Listed are 10 point defects in crystals that contain tantalum with their maximum shift of a host atom and density of states near the Fermi level, as calculated with PBEsol in VASP.

| crystal | crystal structure | defect | max. shift of a host atom (Å) | DOS within 0.4 eV of the Fermi level (states/eV per atom) |
|---|---|---|---|---|
| Ta2NbRu3 | P4/mmm | Ta-on-Nb antisite, cell of 24 atoms | 0.01 | 0.85 |
| TiTaAl3Co3 | P-4m2 | Al-on-Ti antisite, cell of 32 atoms | 0.06 | 0.98 |
| TaCo2Rh | P4/mmm | Co vacancy, cell of 31 atoms | 0.06 | 0.98 |
| TiTaNb2C2 | P3m1 | Ti vacancy, cell of 23 atoms | 0.08 | 0.57 |
| YTaBe2Si2 | P-3m1 | Ta vacancy, cell of 23 atoms | 0.09 | 0.32 |
| TaNbAl12Mo2 | Pmmm | Al-on-Mo antisite, cell of 32 atoms | 0.10 | 0.40 |
| TaWMo2N4 | P2/m | Ta vacancy, cell of 31 atoms | 0.12 | 0.42 |
| TaNbN2 | P-3m1 | Nb vacancy, cell of 35 atoms | 0.14 | 0.33 |
| TaP4 | C2/c | P vacancy (next to 2 P and 2 Ta), cell of 29 atoms | 0.26 | 0.40 |
| TaC | P6_3mc | C interstitial, cell of 33 atoms | 1.67 | 0.34 |

In most cases the density of states near the Fermi level is lower where the maximum shift of a host atom is larger. Although the maximum shift of a host atom of the P vacancy in TaP4 is larger than that of the Ta vacancy in YTaBe2Si2 (0.26 Å against 0.09 Å), its density of states near the Fermi level is higher (0.40 states/eV per atom against 0.32 states/eV per atom).